Density of states near the Fermi level and surface energy for a set of films with (001) faces that contain ruthenium

For 8 films with (001) faces that contain ruthenium we calculated the density of states near the Fermi level and surface energy with PBE, running VASP, and the results are summarised below.

| crystal | crystal structure | film | DOS within 0.2 eV of the Fermi level (states/eV per atom) | surface energy (J/m²) |
|---|---|---|---|---|
| SrRuO3(001) | Pnma | 11.2 Å | 0.412 | 1.0 |
| RhRuO4(001) | P2_1/c | 7.7 Å | 0.538 | 1.3 |
| Cu2Ru(001) | I4/mmm | 17.5 Å | 0.932 | 1.6 |
| NiPd2RuGe2(001) | P-4m2 | 13.0 Å | 0.962 | 1.1 |
| IrRu2(001) | C2/m | 18.7 Å | 1.020 | 3.1 |
| CoRu(001) | P2/m | 12.7 Å | 1.472 | 2.3 |
| RhRu(001) | C2/m | 9.2 Å | 1.579 | 2.6 |
| Ru(001) | fcc | 3.8 Å | 1.896 | 2.9 |

In most cases a crystal with a higher density of states near the Fermi level also has a higher surface energy. Not every pair fits. RhRu(001) has a density of states near the Fermi level of 1.579 states/eV per atom and IrRu2(001) one of 1.020 states/eV per atom, yet the surface energy of RhRu(001) (2.6 J/m²) is lower than that of IrRu2(001) (3.1 J/m²).